# Distance to the site's neighbours, gap between filled and empty levels and change in volume per atom computed for ruthenium-doped crystals

Below you will find 8 ruthenium-doped crystals, each with its distance to the site's neighbours, gap between filled and empty levels and change in volume per atom as calculated in VASP 6.6.1 with PBE.

```
crystal    crystal structure                      defect  mean distance to neighbours (Å)  gap between filled and empty levels (eV)  change in volume (%)
GaInP2                  P3m1  Ru-doped, cell of 36 atoms                             2.29                                       0.0                 −0.41
In3AsP2                 P3m1  Ru-doped, cell of 24 atoms                             2.31                                       0.0                 −2.88
AlIn4P5                  R3m  Ru-doped, cell of 30 atoms                             2.28                                       0.0                 −2.08
K2TaNbO6               Fm-3m  Ru-doped, cell of 40 atoms                             1.99                                       0.3                 −0.90
NaLiNb2O6                 R3  Ru-doped, cell of 40 atoms                             1.90                                       0.8                 −1.22
KNbO3                    R3m  Ru-doped, cell of 35 atoms                             1.91                                       0.8                 −1.83
K2BiSbO6                  R3  Ru-doped, cell of 40 atoms                             1.95                                       0.0                 −0.29
TaAlPb2O6             P4/mmm  Ru-doped, cell of 40 atoms                             1.97                                       0.1                 −0.93
```

In this table the distance to the site's neighbours and the change in volume per atom show no clear relation to each other. Of the crystals in the table, Ru-doped K2BiSbO6 has the largest change in volume per atom (−0.29 %) and Ru-doped In3AsP2 the smallest change in volume per atom (−2.88 %). The 3 crystals that contain indium have a mean change in volume per atom of −1.79 %, the others one of −1.03 %.